The table lists density of states near the Fermi level, Fermi velocity and volume per atom for 12 crystals that contain gold, calculated with r2SCAN+rVV10 in VASP 6.6.1. The mean atomic mass is not a calculated result. It follows from the formula.

```
crystal	structure	DOS within 0.2 eV of the Fermi level (states/eV per atom)	mean Fermi velocity (×10⁵ m/s)	mean atomic mass (u)	volume per atom (Å³)
ZrAu2	I4/mmm	0.5	2.60	161.7	18.566
TlAuO2	R-3m	0.3	3.32	108.3	14.325
AuPd	R-3m	0.6	5.52	151.7	16.049
InNiAu2	P4/mmm	0.5	5.63	141.9	16.287
InAu2Pd	P4/mmm	0.4	7.39	153.8	17.290
LuAu	CsCl type	0.4	8.06	186.0	21.126
Li2AgAu	Heusler	0.3	10.17	79.7	14.691
ZnAu3	Cu3Au type	0.3	10.58	164.1	16.529
InAu	P4/mmm	0.3	13.03	155.9	20.226
Cd2AgAu	Heusler	0.2	15.08	132.4	18.530
ZnAu	CsCl type	0.2	15.26	131.2	15.457
CdAu	CsCl type	0.2	15.81	154.7	18.672
```

The largest volume per atom belongs to LuAu (21.126 Å³), the smallest to TlAuO2 (14.325 Å³). A larger volume per atom tends to go with a higher mean atomic mass. Compare CdAu with ZnAu3. With 18.672 Å³, CdAu has the larger volume per atom (against 16.529 Å³), yet its mean atomic mass of 154.7 u is lower than the 164.1 u of ZnAu3.